## Results for crystals with the wurtzite structure: formation energy, lattice parameter a and density

For 9 crystals with the wurtzite structure, the formation energy, lattice parameter a and density were calculated with SevenNet-0, using SevenNet 0.13.0, and are collected in the table.

```
crystal  formation energy (eV/atom)   a (Å)  density (g/cm³)
BeO                           -2.77  2.7127             2.96
SiC                           -0.28  3.0932             3.17
MgO                           -2.65  3.3052             2.73
InN                            0.04  3.5770             6.65
BeSe                          -0.81  3.6574             4.17
GaP                           -0.42  3.8900             4.01
CuBr                          -0.33  4.0087             5.15
ZnTe                          -0.49  4.3697             5.41
GeSn                           0.04  4.3967             5.29
```

Crystals with a higher density mostly have a larger lattice parameter a as well. Not all crystals follow this pattern. For InN, the density is 6.65 g/cm³ and thus higher than the 5.15 g/cm³ of CuBr, while the lattice parameter a of InN (3.5770 Å) is smaller than that of CuBr (4.0087 Å). Of the listed crystals, GeSn has the largest lattice parameter a, at 4.3967 Å, and BeO the smallest, at 2.7127 Å.